## Calculated c-axis Drude plasma energy, phonon-limited resistivity at 300 K and mean nearest-neighbour distance of crystals that contain niobium

The following table holds calculated values. It gives the c-axis Drude plasma energy, phonon-limited resistivity at 300 K and mean nearest-neighbour distance for 13 crystals that contain niobium. The calculations used r2SCAN in the unnamed code. Unlike the other columns, the mean atomic mass does not come from the calculations. It is read off the formula.

| crystal | structure | c-axis Drude plasma energy (eV) | resistivity from phonons at 300 K (μΩ cm) | mean nearest-neighbour distance (Å) | mean atomic mass (u) |
|---|---|---|---|---|---|
| Nb2MoCN2 | P-6m2 | 1.06 | 39 | 2.1940 | 53.63 |
| Ta2NbCN2 | P3m1 | 1.38 | 22 | 2.2190 | 82.47 |
| NbMoSi4 | P4/mmm | 2.25 | 18 | 2.6271 | 50.20 |
| HfNbN | P3m1 | 3.17 | 34 | 2.2193 | 95.13 |
| NbN | NiAs type | 3.46 | 18 | 2.2104 | 53.46 |
| NbW2CN2 | P3m1 | 3.49 | 33 | 2.1766 | 83.44 |
| ZrNbCN | P3m1 | 4.14 | 24 | 2.2445 | 52.54 |
| TiNbAl2 | I4/mmm | 4.96 | 21 | 2.8134 | 48.68 |
| NbVBC | P3m1 | 6.32 | 14 | 1.9726 | 41.67 |
| NbRuGe | P-6m2 | 6.83 | 29 | 2.5981 | 88.87 |
| Ta2NbMo3 | P4/mmm | 7.31 | 5 | 2.7840 | 123.78 |
| NbMo5 | P4/mmm | 7.44 | 5 | 2.7384 | 95.44 |
| Nb2Mo | P-3m1 | 8.20 | 9 | 2.7753 | 93.92 |

In most cases, the crystal with the higher phonon-limited resistivity at 300 K has the lower c-axis Drude plasma energy. Compare NbRuGe with NbMoSi4. The phonon-limited resistivity at 300 K is higher for NbRuGe (29 μΩ cm against 18 μΩ cm). The c-axis Drude plasma energy is higher for NbRuGe (6.83 eV against 2.25 eV). This runs against the tendency.